# Calculated formation energy and mean nearest-neighbour distance of crystals that contain gallium

The table below lists the formation energy and mean nearest-neighbour distance of 19 crystals that contain gallium, calculated at the PBE+D3(BJ) level with VASP.

| crystal | structure | formation energy (eV/atom) | mean nearest-neighbour distance (Å) |
|---|---|---|---|
| GaCuCl4 | C2/m | −0.875 | 2.3949 |
| NbGaS4 | P-6m2 | −0.641 | 2.4556 |
| GaTlTe2 | P-6m2 | −0.134 | 2.7385 |
| GaB7P2N6 | Cm | −0.427 | 1.5418 |
| Ga2TeSe2 | R-3m | −0.355 | 2.6003 |
| Ga4Hg4Se7S | P3m1 | −0.164 | 2.5885 |
| GaTlSeS | P-6m2 | −0.352 | 2.5345 |
| GaBPN | R3m | −0.486 | 1.7689 |
| GaB5PN5 | Cm | −0.884 | 1.5232 |
| ZnGa2S4 | I-42m | −0.821 | 2.3030 |
| Al2GaSe2S | Cm | −0.691 | 2.3961 |
| AlGaInSe2S | Cm | −0.627 | 2.4295 |
| GaInBi4Sb2Te12 | Pm | −0.189 | 3.0060 |
| Ga2Se3 | R-3m | −0.451 | 2.5511 |
| TaGaAs2Br2 | Pm | −0.390 | 2.5921 |
| Ga4TeSe2S | P3m1 | −0.499 | 2.4674 |
| GaIn5Se6 | Cm | −0.482 | 2.6117 |
| Al2Ga2Te2SeS | P3m1 | −0.420 | 2.5144 |
| AlGaIn2O6 | R3 | −2.035 | 1.9655 |

Of all entries, GaInBi4Sb2Te12 shows the largest mean nearest-neighbour distance, 3.0060 Å, and GaB5PN5 the smallest, 1.5232 Å. Across the table, the formation energy generally follows the mean nearest-neighbour distance: where the mean nearest-neighbour distance is larger, the formation energy is usually higher too. For NbGaS4 and GaB7P2N6 the tendency does not hold. With 2.4556 Å, the mean nearest-neighbour distance of NbGaS4 is larger than the 1.5418 Å of GaB7P2N6, yet its formation energy, −0.641 eV/atom, is lower than −0.427 eV/atom.

Some of these crystals exist only on paper, and calculations of this kind cannot show whether all of them can be made.